# Computed elastic constant C33 and maximum zone-centre phonon frequency without LO shift for a set of crystals of space group P-42m

This section reports the elastic constant C33 and maximum zone-centre phonon frequency without LO shift of 12 crystals of space group P-42m. The values were calculated with UPET 0.3.1, using PET-OMat-S.

| crystal | C33 (GPa) | max. phonon at Γ, no LO shift (cm⁻¹) |
|---|---|---|
| AlGa2AsN4 | 187 | 616 |
| NaLi2HfCuSe4 | 53 | 355 |
| Cd3Cu3P4 | 98 | 307 |
| YAlGa2N4 | 203 | 678 |
| Al5Au4Sn3 | 100 | 294 |
| GeSnC14 | 571 | 1163 |
| Ga2FeS4 | 65 | 324 |
| ScAlGa2N4 | 224 | 676 |
| ScAl2GaN4 | 237 | 685 |
| Zr4H5 | 153 | 1264 |
| Si14GeSn | 137 | 487 |
| ZnGa6SiN8 | 253 | 779 |

The maximum zone-centre phonon frequencies without LO shift range from 294 cm⁻¹ for Al5Au4Sn3 to 1264 cm⁻¹ for Zr4H5. In general, the elastic constant C33 is higher where the maximum zone-centre phonon frequency without LO shift is higher. Compare NaLi2HfCuSe4 and Al5Au4Sn3: the maximum zone-centre phonon frequency without LO shift is higher for NaLi2HfCuSe4 (355 cm⁻¹ against 294 cm⁻¹), whereas the elastic constant C33 of NaLi2HfCuSe4 is lower (53 GPa against 100 GPa). This does not follow the tendency.